A table of effective hole mass and minimum direct gap for crystals that contain hafnium

The values in the following table, the effective hole mass and minimum direct gap of 8 crystals that contain hafnium, were obtained from PW91 calculations in GPAW. The calculations use crystal structures that had already been relaxed with another method, PBEsol. The mean atomic mass in the table is not a result of the calculations but follows directly from the formula.

| crystal | structure | hole mass (mₑ) | minimum direct gap (eV) | mean atomic mass (u) |
|---|---|---|---|---|
| HfTiPb2O6 | Amm2 | 0.5 | 2.290 | 73.7 |
| ZrHfPb2O6 | P4mm | 0.6 | 2.455 | 78.0 |
| HfSnSe2S2 | C2 | 0.8 | 1.123 | 86.5 |
| HfTiSe2S2 | C2 | 0.9 | 1.681 | 74.7 |
| Hf2SnO6 | P-3m1 | 1.0 | 3.178 | 63.5 |
| HfTi2SiO8 | Pmm2 | 1.9 | 2.065 | 35.9 |
| HfSi2GeO8 | I-4m2 | 2.0 | 1.553 | 36.3 |
| HfZnO3 | R3c | 2.7 | 3.652 | 58.4 |

Crystals with a larger effective hole mass tend to have a lower mean atomic mass. One exception is HfSnSe2S2, which has a larger effective hole mass than HfTiPb2O6 (0.8 mₑ against 0.5 mₑ) but a higher mean atomic mass (86.5 u against 73.7 u).